Table of ionisation energy, electron affinity and band gap: films that contain germanium

Here you will find 8 films that contain germanium together with their ionisation energy, electron affinity and band gap. Every value comes from a PBE+D3(BJ) calculation run in VASP 6.6.1. The geometries going into these calculations come from a prior relaxation with PBEsol.

```
crystal         crystal structure                     film  ionisation energy (eV)  electron affinity (eV)  band gap (eV)
ZnGeAs2(11-20)                R3m                    8.0 Å                     4.8                     4.6            0.2
GeSn(110)             zinc blende         10.8 Å, H-capped                     4.4                     3.9            0.5
BeGeAs2(11-20)                R3m                    3.8 Å                     5.3                     4.4            0.9
GeO2(100)                  rutile                    8.9 Å                     8.4                     6.1            2.3
SiGeN2O(100)                 P2_1                   14.4 Å                     6.8                     3.9            2.9
MgZnGe3O8(100)                  –  10 Å, Zn at the surface                     6.8                     3.6            3.1
Mg2Ge3O8(100)                   –  10 Å, Mg at the surface                     5.5                     2.3            3.2
MgGe3SnO8(100)                  –  10 Å, Sn at the surface                     6.1                     2.7            3.4
```

- At the upper end of the band gap range is MgGe3SnO8(100), with 3.4 eV. At the lower end is ZnGeAs2(11-20), with 0.2 eV.
- The band gap mostly runs against the electron affinity: when the electron affinity is larger, the band gap is usually smaller.
- One exception is GeO2(100). Its electron affinity is larger than that of GeSn(110) (6.1 eV against 3.9 eV), yet its band gap is larger (2.3 eV against 0.5 eV).